The table below lists the maximum gap near the Fermi level and substitution energy of 9 antimony-doped crystals, all calculated with PBE in CP2K.

```json
[
  {"crystal": "LaTi2TaO8", "crystal structure": "I-4m2", "defect": "Sb-doped, cell of 36 atoms", "max. gap near the Fermi level (eV)": 1.07, "substitution energy (eV)": 7.930},
  {"crystal": "SiC", "crystal structure": "P6_3mc", "defect": "Sb-doped, +1.2% biaxial strain in the (0001) plane, cell of 32 atoms", "max. gap near the Fermi level (eV)": 2.24, "substitution energy (eV)": 5.295},
  {"crystal": "MgSn2O3", "crystal structure": "P2_1/m", "defect": "Sb-doped, cell of 24 atoms", "max. gap near the Fermi level (eV)": 1.16, "substitution energy (eV)": 3.469},
  {"crystal": "Zn4TeS3", "crystal structure": "P-43m", "defect": "Sb-doped, cell of 32 atoms", "max. gap near the Fermi level (eV)": 0.91, "substitution energy (eV)": 2.010},
  {"crystal": "Ge4Se3S", "crystal structure": "–", "defect": "Sb-doped, sheet, cell of 32 atoms", "max. gap near the Fermi level (eV)": 0.88, "substitution energy (eV)": 1.609},
  {"crystal": "Si3Ge2", "crystal structure": "R-3m", "defect": "Sb-doped, cell of 30 atoms", "max. gap near the Fermi level (eV)": 0.45, "substitution energy (eV)": 1.100},
  {"crystal": "SiGe", "crystal structure": "wurtzite", "defect": "Sb-doped, cell of 36 atoms", "max. gap near the Fermi level (eV)": 0.27, "substitution energy (eV)": 1.099},
  {"crystal": "Si3Ge5", "crystal structure": "P3m1", "defect": "Sb-doped, cell of 32 atoms", "max. gap near the Fermi level (eV)": 0.24, "substitution energy (eV)": 0.863},
  {"crystal": "HfNiSn", "crystal structure": "half-Heusler", "defect": "Sb-doped, cell of 24 atoms", "max. gap near the Fermi level (eV)": 0.44, "substitution energy (eV)": -0.086}
]
```

Sb-doped LaTi2TaO8 came out with the highest substitution energy (7.930 eV), while Sb-doped HfNiSn had the lowest substitution energy (-0.086 eV). A higher substitution energy tended to go with a larger maximum gap near the Fermi level in this table.

Against this tendency, the maximum gap near the Fermi level of Sb-doped LaTi2TaO8 (1.07 eV) was smaller than that of Sb-doped SiC (2.24 eV), even though Sb-doped LaTi2TaO8 had the higher substitution energy (7.930 eV against 5.295 eV). For the 4 crystals that contain germanium, the mean substitution energy came to 1.168 eV. For the remaining crystals it came to 3.724 eV. Neutral defects only. Energies are for atoms exchanged with the pure elements.